Below are 13 films with (010) faces with their ionisation energy, band gap and electron affinity, as calculated in GPAW 26.7.0 with HSE06@PBE. All geometries were relaxed with r2SCAN beforehand.

\begin{tabular}{lrrrrr}
\hline
crystal & crystal structure & film & ionisation energy (eV) & band gap (eV) & electron affinity (eV) \\
\hline
AlGa4As5(010) & Cm & 6.0 Å & 5.498 & 0.94 & 4.556 \\
AlIn2As2P(010) & Imm2 & 12.5 Å & 5.276 & 1.67 & 3.610 \\
In4AsP3(010) & Cm & 6.3 Å & 5.786 & 1.81 & 3.975 \\
InAgS2(010) & Pna2\_1 & 16.3 Å & 6.548 & 1.93 & 4.622 \\
TaTlS3(010) & Pnma & 5.2 Å & 6.760 & 2.26 & 4.505 \\
Ag2SO4(010) & Fddd & 11.3 Å & 7.547 & 3.02 & 4.532 \\
Nb2O5(010) & Pmmn & 12.9 Å & 7.015 & 3.32 & 3.699 \\
ZrO2(010) & P2\_1/c & 7.8 Å & 4.887 & 3.56 & 1.332 \\
GaAlN2(010) & Cm & 6.3 Å & 6.721 & 3.57 & 3.152 \\
SiO2(010) & Cc & 8.7 Å & 7.781 & 3.73 & 4.052 \\
NbAlO4(010) & Pbcn & 16.9 Å & 7.981 & 4.66 & 3.321 \\
ZnWO4(010) & P2/c & 11.4 Å & 8.501 & 4.93 & 3.573 \\
CaCl2(010) & Pnnm & 19.2 Å & 8.813 & 6.82 & 1.992 \\
\hline
\end{tabular}

The ionisation energy ranges from 4.887 eV for ZrO2(010) up to 8.813 eV for CaCl2(010). There is a rough trend that the ionisation energy is higher where the band gap is larger.

The trend breaks for ZrO2(010) and InAgS2(010). ZrO2(010) has a band gap of 3.56 eV and InAgS2(010) one of 1.93 eV, yet the ionisation energy is 4.887 eV for ZrO2(010) and 6.548 eV for InAgS2(010), so lower for ZrO2(010). With a band gap of 3.56 eV for ZrO2(010) and 3.57 eV for GaAlN2(010), the two are almost equal there, yet the ionisation energy is 4.887 eV against 6.721 eV.